### Band gaps of crystals that contain oxygen: Calculated Values

The band gaps of 15 crystals that contain oxygen were computed in GPAW 26.7.0 at the PBE level and are listed here. Structures come from a prior relaxation with PBEsol. Of the quantities shown, the mean atomic mass is the one set by the formula alone.

```json
[
  {"crystal": "HfVO4", "structure": "P2_1/c", "mean atomic mass (u)": 48.90, "band gap (eV)": 0.00},
  {"crystal": "NbFeSn2O6", "structure": "P4/mmm", "mean atomic mass (u)": 48.22, "band gap (eV)": 0.00},
  {"crystal": "ZnIn2SiO6", "structure": "P4/mmm", "mean atomic mass (u)": 41.91, "band gap (eV)": 0.00},
  {"crystal": "Cs2CuO2", "structure": "I4/mmm", "mean atomic mass (u)": 72.27, "band gap (eV)": 0.00},
  {"crystal": "Mg2SeSO2", "structure": "R3m", "mean atomic mass (u)": 31.94, "band gap (eV)": 0.00},
  {"crystal": "Sr2NiMoO6", "structure": "Fm-3m", "mean atomic mass (u)": 42.59, "band gap (eV)": 0.81},
  {"crystal": "GeO2", "structure": "Pa-3", "mean atomic mass (u)": 34.88, "band gap (eV)": 1.00},
  {"crystal": "KSn2BiO6", "structure": "Amm2", "mean atomic mass (u)": 58.15, "band gap (eV)": 1.39},
  {"crystal": "TiSi3O8", "structure": "Cmmm", "mean atomic mass (u)": 21.68, "band gap (eV)": 1.82},
  {"crystal": "Al2CO", "structure": "P-6m2", "mean atomic mass (u)": 20.49, "band gap (eV)": 1.88},
  {"crystal": "Ga2O3", "structure": "Ia-3", "mean atomic mass (u)": 37.49, "band gap (eV)": 2.57},
  {"crystal": "MgGa2O4", "structure": "Imma", "mean atomic mass (u)": 32.54, "band gap (eV)": 2.75},
  {"crystal": "ZrHfSnPb3O9", "structure": "P3m1", "mean atomic mass (u)": 76.93, "band gap (eV)": 3.04},
  {"crystal": "SrHf2PbO6", "structure": "Amm2", "mean atomic mass (u)": 74.78, "band gap (eV)": 3.45},
  {"crystal": "BaSO3", "structure": "P2_1/m", "mean atomic mass (u)": 43.48, "band gap (eV)": 4.38}
]
```

In this table, the band gap and the mean atomic mass show no clear relation. With PBE, calculated band gaps tend to be smaller than measured.